### Table of change in volume per atom and distance to the site's neighbours for point defects in crystals that contain zinc

This table lists the change in volume per atom and distance to the site's neighbours of 11 point defects in crystals that contain zinc. All values were calculated with CHGNet 0.3.0 in the chgnet package.

```
crystal     crystal structure                                                             defect  change in volume (%)  mean distance to neighbours (Å)
LaZn                CsCl type                                         Sr-doped, cell of 32 atoms                   0.7                           3.3008
Na2MgZnAs2              P-4m2  Al-doped, −2% biaxial strain in the (001) plane, cell of 24 atoms                   0.6                           2.7706
Mg2Zn2SeS3               P3m1                 8.33% Sb, +1.6% biaxial strain in the (0001) plane                   0.8                           2.6384
Zn3SeS2                    Cm                                                           12.5% Sb                   2.8                           2.5558
ZnSe                 wurtzite                   5.56% Fe, +2% biaxial strain in the (0001) plane                   0.1                           2.5023
ZnHgTeS                   R3m                                                           14.3% As                  −1.7                           2.4762
ZnS                    P6_3mc                                         Au-doped, cell of 48 atoms                   0.5                           2.4718
Mg7ZnO8                  Cmmm                                                           7.14% Au                   3.2                           2.3407
MgZnAl4O8               F-43m                                         Pb-doped, cell of 28 atoms                   6.1                           2.2859
Mg5Zn2O7                 R-3m                                                           6.67% Li                  −0.2                           2.1888
MgZn7O8                  Amm2                                                            12.5% N                   0.6                           2.0087
```

The largest change in volume per atom belongs to Pb-doped MgZnAl4O8 (6.1 %). The smallest change in volume per atom belongs to ZnHgTeS with 14.3% As (−1.7 %). Sort the crystals by the distance to the site's neighbours, and the change in volume per atom shows no clear pattern. The mean change in volume per atom is 2.4 % for the 4 crystals that contain oxygen. It is 0.5 % for all the others.